## Calculated Poisson's ratio, bulk modulus and elastic constant C33 for crystals of space group P6/mmm that contain silver

For 6 crystals of space group P6/mmm that contain silver, the Poisson's ratio, bulk modulus and elastic constant C33 were calculated with PET-OMat-S using UPET 0.3.1. The values are given below.

| crystal | Poisson's ratio | bulk modulus (GPa) | C33 (GPa) |
|---|---|---|---|
| Li2Ag | 0.32 | 33.4 | 89 |
| ThLaAg4 | 0.35 | 64.6 | 69 |
| ThAg2 | 0.34 | 81.5 | 100 |
| YAl3Ag2 | 0.31 | 86.5 | 158 |
| CaAg3Pt2 | 0.32 | 98.5 | 202 |
| LaAg2 | 0.37 | 49.8 | 42 |

The lowest Poisson's ratio is obtained for YAl3Ag2 (0.31) and the highest Poisson's ratio for LaAg2 (0.37). A higher elastic constant C33 mostly goes together with a lower Poisson's ratio in this table. A counterexample is given by ThAg2 and Li2Ag. Although ThAg2 has the higher elastic constant C33 (100 GPa against 89 GPa), a higher Poisson's ratio is obtained for it (0.34 against 0.32).